## Table of lattice parameter a, Debye temperature and elastic constant C44 for crystals of the Cu3Au type

Calculated lattice parameter a, Debye temperature and elastic constant C44 are given for 21 crystals of the Cu3Au type. The calculations used MACE-MPA-0 and were run in MACE 0.3.16.

```json
[
  {"crystal": "Co3Mo", "a (Å)": 3.5851, "elastic Debye temperature (K)": 517, "C44 (GPa)": 141},
  {"crystal": "PtMo3", "a (Å)": 3.9718, "elastic Debye temperature (K)": 336, "C44 (GPa)": 102},
  {"crystal": "NiW3", "a (Å)": 3.8807, "elastic Debye temperature (K)": 285, "C44 (GPa)": 101},
  {"crystal": "NiPt3", "a (Å)": 3.8817, "elastic Debye temperature (K)": 278, "C44 (GPa)": 95},
  {"crystal": "TiRh3", "a (Å)": 3.8628, "elastic Debye temperature (K)": 453, "C44 (GPa)": 143},
  {"crystal": "GaPt3", "a (Å)": 3.9430, "elastic Debye temperature (K)": 256, "C44 (GPa)": 86},
  {"crystal": "MnPd3", "a (Å)": 3.9491, "elastic Debye temperature (K)": 317, "C44 (GPa)": 82},
  {"crystal": "Cu3Pd", "a (Å)": 3.7245, "elastic Debye temperature (K)": 344, "C44 (GPa)": 85},
  {"crystal": "ScNi3", "a (Å)": 3.7121, "elastic Debye temperature (K)": 450, "C44 (GPa)": 85},
  {"crystal": "Ti3Au", "a (Å)": 4.0675, "elastic Debye temperature (K)": 203, "C44 (GPa)": 46},
  {"crystal": "MnNi3", "a (Å)": 3.5770, "elastic Debye temperature (K)": 508, "C44 (GPa)": 125},
  {"crystal": "Pd3Ru", "a (Å)": 3.9057, "elastic Debye temperature (K)": 345, "C44 (GPa)": 111},
  {"crystal": "InPt3", "a (Å)": 4.0563, "elastic Debye temperature (K)": 242, "C44 (GPa)": 76},
  {"crystal": "LuGa3", "a (Å)": 4.2088, "elastic Debye temperature (K)": 283, "C44 (GPa)": 50},
  {"crystal": "Al3Fe", "a (Å)": 3.8236, "elastic Debye temperature (K)": 498, "C44 (GPa)": 62},
  {"crystal": "Ir3Si", "a (Å)": 3.8272, "elastic Debye temperature (K)": 367, "C44 (GPa)": 148},
  {"crystal": "Cu3Pt", "a (Å)": 3.7306, "elastic Debye temperature (K)": 306, "C44 (GPa)": 90},
  {"crystal": "K3Sr", "a (Å)": 6.4914, "elastic Debye temperature (K)": 97, "C44 (GPa)": 2},
  {"crystal": "FePt3", "a (Å)": 3.9110, "elastic Debye temperature (K)": 320, "C44 (GPa)": 121},
  {"crystal": "Ti3Ag", "a (Å)": 4.0909, "elastic Debye temperature (K)": 222, "C44 (GPa)": 46},
  {"crystal": "AgMo3", "a (Å)": 3.9949, "elastic Debye temperature (K)": 297, "C44 (GPa)": 88}
]
```

The elastic constant C44 ranges from 2 GPa for K3Sr to 148 GPa for Ir3Si. A higher Debye temperature mostly goes with a higher elastic constant C44 in this set. Al3Fe and NiW3 do not follow this tendency. Al3Fe has the higher Debye temperature (498 K against 285 K), but its elastic constant C44 (62 GPa) is lower than that of NiW3 (101 GPa).